# Calculated density of states near the Fermi level, degree of spin polarisation near the Fermi level and maximum atomic spin moment of crystals that contain iron

Here are 7 crystals that contain iron with their density of states near the Fermi level, degree of spin polarisation near the Fermi level and maximum atomic spin moment, all calculated with WC in Elk. These values use structures that I first relax with PBEsol.

| crystal | structure | DOS within 0.2 eV of the Fermi level (states/eV per atom) | degree of spin polarisation (%) | max. spin moment of an atom (μB) |
|---|---|---|---|---|
| FePd | P4/mmm | 0.63 | 56.1 | 2.9 |
| Fe3Au | Cu3Au type | 0.94 | 63.3 | 2.5 |
| Fe3Ag | Cu3Au type | 1.01 | 57.5 | 2.5 |
| FeNi | P4/mmm | 0.64 | 24.4 | 2.5 |
| MnFe2Si | Heusler | 1.00 | 98.2 | 2.3 |
| Fe2Ni | antifluorite | 1.13 | 69.7 | 2.7 |
| LiFe3 | Cu3Au type | 0.72 | 10.9 | 1.9 |

I see a tendency for the density of states near the Fermi level to be higher in crystals whose degree of spin polarisation near the Fermi level is higher. Compare FePd with LiFe3. The degree of spin polarisation near the Fermi level is 56.1 % for FePd and 10.9 % for LiFe3. The density of states near the Fermi level is 0.63 states/eV per atom and 0.72 states/eV per atom. So FePd has the higher degree of spin polarisation near the Fermi level and yet the lower density of states near the Fermi level. Of all the crystals here, Fe2Ni comes out with the highest density of states near the Fermi level (1.13 states/eV per atom), while FePd has the lowest (0.63 states/eV per atom).